Calculated elastic constant C12 and elastic constant C11 of crystals of space group P3m1 that contain phosphorus

Here we collect 8 crystals of space group P3m1 that contain phosphorus and their elastic constant C12 and elastic constant C11. Every value was calculated with LDA, using SIESTA.

```
crystal   C12 (GPa)  C11 (GPa)
Ca2PI            22      64.32
Mg2PI            37      65.23
NaLi5P2          22      94.83
Zn2PI            46     102.08
MgCd2AsP         65     110.58
AlInP2           54     131.94
Be2PI            48     153.11
Al2PN            77     190.45
```

Replacing one element by the next one down its group lowers the elastic constant C12 each time (Be2PI 48 GPa, Mg2PI 37 GPa, Ca2PI 22 GPa). On the whole, the elastic constant C12 and the elastic constant C11 go up together: a higher elastic constant C12 tends to come with a higher elastic constant C11. MgCd2AsP and Be2PI do not follow this. The elastic constant C12 of MgCd2AsP is higher (65 GPa versus 48 GPa), but its elastic constant C11 of 110.58 GPa is lower than the 153.11 GPa of Be2PI.